## Table of volume per atom, elastic constant C33 and formation energy for crystals of space group R-3m

This entry covers 18 crystals of space group R-3m. Their volume per atom, elastic constant C33 and formation energy were calculated with PET-OMat-S, using UPET.

| crystal | volume per atom (Å³) | C33 (GPa) | formation energy (eV/atom) |
|---|---|---|---|
| MnFe4Ni2 | 11.4 | 300.43 | 0.0962 |
| CoNi2Pt | 12.3 | 360.18 | 0.0135 |
| Cr3Al4C6 | 10.2 | 288.94 | 0.1379 |
| Ga2CuPt4Re | 15.1 | 212.73 | −0.1099 |
| Zr2PN | 15.2 | 308.58 | −1.4785 |
| TaNb | 18.8 | 206.31 | 0.2882 |
| Pb5Se3S2 | 28.8 | 65.68 | −0.5584 |
| Al2Cu3Ir3 | 13.9 | 350.87 | −0.1391 |
| Ta7Cu6 | 15.2 | 277.80 | 0.0222 |
| Sc2Fe17C3 | 11.8 | 249.16 | −0.0880 |
| Nb4W3 | 17.9 | 313.82 | 0.3330 |
| Mn2GaAg4Pb | 18.4 | 101.58 | 0.1939 |
| Al5Ni2 | 14.2 | 250.67 | −0.2686 |
| Li4InAuPb2 | 19.4 | 75.63 | −0.3382 |
| Sn6SbAs3 | 32.7 | 44.93 | 0.1569 |
| AgAuPb6 | 28.5 | 47.33 | 0.0602 |
| AlCoNi2 | 11.6 | 357.85 | −0.1269 |
| FeCoC4 | 7.8 | 426.54 | 1.5586 |

- The elastic constant C33 ranges from 44.93 GPa for Sn6SbAs3 to 426.54 GPa for FeCoC4.
- The elastic constant C33 tends to fall as the volume per atom rises. Some crystals do not follow this.
- Nb4W3 and Sc2Fe17C3 do not fit the tendency. The volume per atom is 17.9 Å³ for Nb4W3 and 11.8 Å³ for Sc2Fe17C3. The elastic constant C33 is 313.82 GPa for Nb4W3 and 249.16 GPa for Sc2Fe17C3, so the elastic constant C33 of Nb4W3 is higher.
- Split the table into the 4 crystals that contain lead and the rest. The mean elastic constant C33 is 72.56 GPa for the first group and 282.06 GPa for the second.

Whether each of these crystals can be made is not shown by the calculations. Some are known only in theory.